## Point defects in crystals that contain sulfur: distance to the site's neighbours and maximum gap near the Fermi level

Data: distance to the site's neighbours and maximum gap near the Fermi level of 8 point defects in crystals that contain sulfur, each value calculated in the unnamed plane-wave code with r2SCAN+D3(BJ).

```
crystal  crystal structure                      defect  mean distance to neighbours (Å)  max. gap near the Fermi level (eV)
Bi2S2O              P4/nmm                        5% P                            2.564                                0.51
W2Se3S                P3m1  Mo-doped, cell of 24 atoms                            2.476                                0.97
WS2                    R3m  Se-doped, cell of 36 atoms                            2.524                                1.14
SnS2                P6_3mc                    12.5% Se                            2.548                                1.29
ZnS               wurtzite   C-doped, cell of 48 atoms                            2.095                                1.41
GeS2              P4_2/nmc  In-doped, cell of 54 atoms                            2.446                                1.46
CuCSN                  R3m                    12.5% Cd                            2.205                                1.47
SiS2             CdI2 type  Ge-doped, cell of 27 atoms                            2.372                                1.51
```

The largest distance to the site's neighbours belongs to Bi2S2O with 5% P (2.564 Å), the smallest distance to the site's neighbours to C-doped ZnS (2.095 Å). The maximum gap near the Fermi level tends to fall as the distance to the site's neighbours rises.

An exception: SnS2 with 12.5% Se, with a larger distance to the site's neighbours than Mo-doped W2Se3S (2.548 Å against 2.476 Å), has a maximum gap near the Fermi level of 1.29 eV, which is larger than the 0.97 eV of Mo-doped W2Se3S. Compare Bi2S2O with 5% P and SnS2 with 12.5% Se: distance to the site's neighbours 2.564 Å and 2.548 Å, maximum gap near the Fermi level 0.51 eV and 1.29 eV. The first pair is close, the second is not.